**Films with (11-20) faces: work function and density of states near the Fermi level**

This page lists the work function and density of states near the Fermi level of 10 films with (11-20) faces. I calculated all values with LDA in VASP. The crystal structures were relaxed with r2SCAN before these calculations.

```
crystal         crystal structure    film  work function (eV)  DOS within 0.2 eV of the Fermi level (states/eV per atom)
Y2C(11-20)                   R-3m   8.9 Å               2.944                                                       1.06
CaSiGe(11-20)                 R3m  11.7 Å               3.321                                                       0.28
ZrB2(11-20)                P6/mmm   7.9 Å               4.177                                                       0.45
TiMoC2(11-20)                R-3m   6.1 Å               4.436                                                       0.53
CuAuSn2(11-20)               P312   7.3 Å               4.467                                                       0.53
MoN(11-20)                WC type  12.8 Å               4.638                                                       0.59
VGe2(11-20)                P6_222   4.0 Å               4.729                                                       0.74
Al3Ni2(11-20)               P-3m1   4.0 Å               4.768                                                       0.71
LiMoC2(11-20)                R-3m   7.7 Å               5.050                                                       0.30
MoB2(11-20)                P6/mmm  10.6 Å               5.555                                                       0.51
```

The largest work function in the table belongs to MoB2(11-20) (5.555 eV), the smallest to Y2C(11-20) (2.944 eV). I see no clear relation between work function and density of states near the Fermi level in this table. For the crystals that contain molybdenum, 4 in all, the work function averages 4.920 eV. For the remaining ones it averages 4.068 eV.